Calculated band gap and effective hole mass for crystals that contain strontium

The table lists the band gap and effective hole mass of 6 crystals that contain strontium, calculated with PBEsol in FLEUR MaX-R8.1. We take the crystal structures from an earlier relaxation with r2SCAN. We obtain the mean atomic mass from the formula, not from the calculations.

\begin{tabular}{lrrr}
\hline
crystal & band gap (eV) & mean atomic mass (u) & hole mass (mₑ) \\
\hline
Sr4Sb2O (I4/mmm) & 0.943 & 87 & 0.264 \\
Sr3SeS2 (P-3m1) & 2.205 & 68 & 0.531 \\
SrCa2As2 (P-3m1) & 1.498 & 64 & 0.489 \\
BaSr5O6 (P-62m) & 2.833 & 56 & 0.786 \\
SrO (rock salt) & 3.211 & 52 & 0.825 \\
SrTiAl2O6 (R32) & 1.916 & 29 & 1.282 \\
\hline
\end{tabular}

Of all entries, SrO reaches the largest band gap (3.211 eV), while Sr4Sb2O stays at the smallest (0.943 eV). The table shows a tendency for the effective hole mass to increase with the band gap. BaSr5O6 breaks the pattern relative to SrTiAl2O6. Its band gap is larger (2.833 eV against 1.916 eV), and still its effective hole mass is smaller (0.786 mₑ against 1.282 mₑ).